**Calculated mean nearest-neighbour distance and work function of films with (100) faces that contain gold**

This table gives the mean nearest-neighbour distance and work function of 12 films with (100) faces that contain gold. The figures were calculated, using PBEsol within Quantum ESPRESSO.

```
crystal,crystal structure,film,mean nearest-neighbour distance (Å),work function (eV)
Au3PdPt(100),–,"8 Å, Pt at the surface",2.73,5.60
Co2AuRe3B3(100),–,"8 Å, Au at the surface",2.15,5.38
Ni3AuPd(100),–,"7 Å, Au at the surface",2.49,5.13
InAu3(100),Pmmn,9.4 Å,2.90,4.92
CoAu3Pd(100),–,"8 Å, Co at the surface",2.64,4.75
AgAu3Pd(100),–,"8 Å, Ag at the surface",2.79,4.61
SrAu2As2(100),P4/nmm,6.8 Å,2.70,4.30
SrAuSi3(100),I4mm,6.6 Å,2.63,4.01
Y3Au2(100),–,"8 Å, Au at the surface",2.90,3.49
Y3CuAu(100),–,"8 Å, Cu at the surface",2.82,3.35
Ca2Au2Pb(100),P4/mbm,7.9 Å,2.94,3.29
K2Au3(100),Immm,7.3 Å,2.94,3.23
```

- The work function and the mean nearest-neighbour distance tend to move in opposite directions: a larger work function mostly goes with a smaller mean nearest-neighbour distance.
- Compare InAu3(100) with SrAuSi3(100). The work function is 4.92 eV for InAu3(100) and 4.01 eV for SrAuSi3(100), so InAu3(100) has the larger work function, but its mean nearest-neighbour distance is larger: 2.90 Å against 2.63 Å.
- A further exception is Au3PdPt(100), which has a larger work function than Ni3AuPd(100) (5.60 eV compared with 5.13 eV) but a larger mean nearest-neighbour distance (2.73 Å compared with 2.49 Å).